The values in this table are density of states near the Fermi level and net spin moment per atom for 17 films with (0001) faces, calculated in FLEUR MaX-R8.1 at the PBEsol level.

```
crystal         crystal structure                     film  DOS within 0.2 eV of the Fermi level (states/eV per atom)  net moment per atom (μB)
LaSm(0001)                      –  12 Å, Sm at the surface                                                       5.18                      3.50
Pr(0001)                        –   8 Å, Pr at the surface                                                       5.96                      2.08
Fe3Sn(0001)              P6_3/mmc                    4.3 Å                                                       1.11                      1.82
Co(0001)                 P6_3/mmc                    9.9 Å                                                       0.94                      1.61
FeCoNi(0001)                    –  12 Å, Fe at the surface                                                       1.42                      1.56
EuMg2Bi2(0001)              P-3m1                   15.3 Å                                                       0.78                      1.40
Co2Ni(0001)             CdI2 type                   12.0 Å                                                       1.18                      1.34
Co2Ir(0001)                     –  12 Å, Ir at the surface                                                       1.03                      1.15
CoNi2(0001)                 P-3m1                   12.0 Å                                                       1.28                      1.03
CoRu(0001)                      –   8 Å, Co at the surface                                                       1.35                      0.80
Co2Cu3(0001)                    –  10 Å, Co at the surface                                                       0.92                      0.67
PrSc2(0001)                     –   8 Å, Sc at the surface                                                       3.11                      0.58
Ce2O3(0001)                     –   12 Å, O at the surface                                                       1.88                      0.40
Hf2Ti9In(0001)                  –   7 Å, Hf at the surface                                                       1.78                      0.36
Ni2Cu(0001)                     –  12 Å, Cu at the surface                                                       1.41                      0.35
TiOF(0001)                   R-3m                   17.3 Å                                                       0.72                      0.33
Ce2SeO2(0001)                   –  12 Å, Se at the surface                                                       2.04                      0.32
```

For these crystals, knowing the net spin moment per atom does not help much in guessing the density of states near the Fermi level. Pr(0001) has the highest density of states near the Fermi level, at 5.96 states/eV per atom, while TiOF(0001) has the lowest, at 0.72 states/eV per atom.